The table holds calculated minimum direct gaps of 13 crystals that contain scandium. Method: LDA. Program: SIESTA. Before these calculations, the structures had been relaxed with r2SCAN. No calculation is needed for the mean atomic mass. The formula gives it.

| crystal | minimum direct gap (eV) | mean atomic mass (u) |
|---|---|---|
| YScO3 (R-3c) | 3.665 | 36 |
| Ca2ScTaO6 (P4/mmm) | 1.883 | 40 |
| Sc2SnTe4 (I-4m2) | 0.334 | 103 |
| ScNiSb (half-Heusler) | 1.240 | 75 |
| ScAlO3 (P6_3/mmc) | 4.441 | 24 |
| Sc3Si2N3O4 (I-4m2) | 2.177 | 25 |
| ScIn5N6 (P-4m2) | 0.289 | 59 |
| ScInCu2O4 (P-3m1) | 1.101 | 44 |
| Sc2GaInN4 (C2/m) | 1.714 | 41 |
| Sc3In2N5 (Immm) | 0.965 | 43 |
| NaScSe2O6 (Pnma) | 3.795 | 32 |
| Y2Sc3Al3N8 (Cm) | 1.102 | 32 |
| K3ScCl6 (Fm-3m) | 3.852 | 37 |

- The minimum direct gap is largest for ScAlO3 (4.441 eV) and smallest for ScIn5N6 (0.289 eV).
- Sorted by mean atomic mass, the crystals show a mostly falling minimum direct gap. A crystal with a higher mean atomic mass usually has a smaller minimum direct gap.
- Ca2ScTaO6 and Y2Sc3Al3N8 break the trend. The mean atomic mass is higher for Ca2ScTaO6 (40 u) than for Y2Sc3Al3N8 (32 u). The minimum direct gap is larger for Ca2ScTaO6 (1.883 eV) than for Y2Sc3Al3N8 (1.102 eV).